Calculated change in volume per atom, maximum atomic spin moment and gap between filled and empty levels of tin-doped crystals

This data set lists the change in volume per atom, maximum atomic spin moment and gap between filled and empty levels of 15 tin-doped crystals, all calculated with r2SCAN in the unnamed plane-wave code.

| crystal | crystal structure | defect | change in volume (%) | max. spin moment of an atom (μB) | gap between filled and empty levels (eV) |
|---|---|---|---|---|---|
| CrCuS2 | R3m | Sn-doped, cell of 28 atoms | 3.19 | 2.73 | 0.00 |
| CdSe | wurtzite | Sn-doped, cell of 36 atoms | 1.45 | 0.49 | 0.00 |
| Ca2Nb2O7 | Fd-3m | Sn-doped, cell of 44 atoms | 0.15 | 0.25 | 0.00 |
| YAlO3 | Pnma | Sn-doped, cell of 40 atoms | 5.04 | 0.24 | 0.47 |
| Ga2SeS2 | I4_1md | Sn-doped, cell of 30 atoms | 2.07 | 0.22 | 0.52 |
| SrAlGaS4 | P4/nbm | Sn-doped, cell of 28 atoms | 1.58 | 0.19 | 0.46 |
| Sc2Se3 | R-3 | Sn-doped, cell of 40 atoms | 0.74 | 0.18 | 0.08 |
| BaLaAlS4 | P2_1/m | Sn-doped, cell of 28 atoms | 2.55 | 0.18 | 0.39 |
| K2GeAs2 | Ibam | Sn-doped, cell of 30 atoms | 2.14 | 0.18 | 0.67 |
| PtS | P4_2/mmc | Sn-doped, cell of 32 atoms | 2.13 | 0.18 | 0.02 |
| Al3GaO6 | R3 | Sn-doped, cell of 40 atoms | 2.67 | 0.15 | 0.34 |
| LuVO4 | I4_1/a | Sn-doped, cell of 24 atoms | 2.74 | 0.14 | 0.00 |
| CuPN2 | I-42d | Sn-doped, cell of 40 atoms | 3.73 | 0.11 | 0.00 |
| K2Al2Sb2O7 | P-3m1 | Sn-doped, cell of 26 atoms | 1.09 | 0.11 | 1.07 |
| SrCaSb | I4/mmm | Sn-doped, cell of 30 atoms | -0.03 | 0.03 | 0.00 |

The changes in volume per atom do not follow the maximum atomic spin moments in any clear way across this set.